Calculated values of minimum direct gaps across crystals that contain sulfur

What follows is a table of minimum direct gaps for 9 crystals that contain sulfur, computed with Quantum ESPRESSO 7.5 at the PBE+D2 level. The crystal structures used here had already been relaxed with rev-vdW-DF2 before these calculations were run. Unlike the other columns, the mean atomic mass is not calculated in these runs. It is derived from the formula alone.

```
crystal           mean atomic mass (u)  minimum direct gap (eV)
NiPS3 (C2/m)                     37.17                      0.7
Ge4Se3S (Pmm2)                   69.94                      0.7
MgSnS2 (P4mm)                    51.78                      1.3
CdSnP2S6 (R-3)                   48.54                      1.5
SnPS3 (C2/m)                     49.17                      1.1
MnPS3 (C2/m)                     36.42                      0.5
MoS2 (P6_3/mmc)                  53.36                      1.7
Ge4TeSe2S (Pm)                   76.02                      0.7
ScGe2SbS5 (P3m1)                 52.48                      0.8
```

Among the crystals listed, the largest minimum direct gap belongs to MoS2 (1.7 eV) and the smallest minimum direct gap to MnPS3 (0.5 eV). No clear trend connects the mean atomic mass with the minimum direct gap here. Splitting the table into the 3 crystals that contain tin and all others gives mean minimum direct gaps of 1.3 eV and 0.8 eV, respectively.